## Calculated change in volume per atom, density of states near the Fermi level and distance to the site's neighbours of point defects in crystals that contain zirconium

For 8 point defects in crystals that contain zirconium, the change in volume per atom, density of states near the Fermi level and distance to the site's neighbours were calculated in SIESTA at the PBE level and are listed in the table.

| crystal | crystal structure | defect | change in volume (%) | DOS within 0.4 eV of the Fermi level (states/eV per atom) | mean distance to neighbours (Å) |
|---|---|---|---|---|---|
| Ba2ZrNbO6 | P4/mmm | 16.7% Cl | 20.365 | 0.37 | 2.6009 |
| Zr2Hf3C5 | R-3m | 20% P | 7.822 | 0.18 | 2.6441 |
| ZrHfN2 | P-6m2 | 12.5% P | 6.009 | 0.28 | 2.6059 |
| Zr2Hf2TiN5 | R-3m | 6.67% B | 1.221 | 0.34 | 2.2999 |
| ZrAl3 | I4/mmm | 4.17% Hg | 1.186 | 0.28 | 2.9607 |
| ZrTi4N5 | Immm | 10% O | 0.489 | 0.42 | 2.2745 |
| ZrV2 | cubic Laves | 25% Hf | -0.189 | 1.84 | 3.0675 |
| LaZr3Si4 | Pm | 16.7% Nb, −0.75% biaxial strain in the (001) plane | -1.275 | 0.44 | 2.7714 |

Across the table the density of states near the Fermi level ranges from 0.18 states/eV per atom for Zr2Hf3C5 with 20% P to 1.84 states/eV per atom for ZrV2 with 25% Hf. Crystals with a larger change in volume per atom mostly have a lower density of states near the Fermi level. An exception appears with Ba2ZrNbO6 with 16.7% Cl, whose change in volume per atom of 20.365 % exceeds that of ZrAl3 with 4.17% Hg (1.186 %). Its density of states near the Fermi level, 0.37 states/eV per atom, is nevertheless higher than that of ZrAl3 with 4.17% Hg, 0.28 states/eV per atom.